Band gaps of crystals of space group C2 that contain carbon

The table covers 8 crystals of space group C2 that contain carbon. Its columns give the band gaps, as calculated with r2SCAN in VASP. The calculations used structures relaxed beforehand with PBEsol. The mean atomic mass comes from the formula alone, not from the calculations.

```
crystal    mean atomic mass (u)  band gap (eV)
Si2CO6                       18          7.064
Si4C                         25          0.687
SnC2O6                       27          3.337
WC3O8                        29          0.000
Ti2VCN2                      31          0.000
Si5Ge2C3                     32          0.748
Fe3Ni3C2                     46          0.000
Si6GeSn4C                    61          0.000
```

The 3 crystals that contain oxygen have a mean band gap of 3.467 eV. The others have a mean of 0.287 eV. Crystals with a higher mean atomic mass mostly have a smaller band gap. Compare Si5Ge2C3 and WC3O8. The mean atomic mass is 32 u for Si5Ge2C3 and 29 u for WC3O8. The band gap is 0.748 eV for Si5Ge2C3 and 0.000 eV for WC3O8. So Si5Ge2C3 has the higher mean atomic mass but the larger band gap.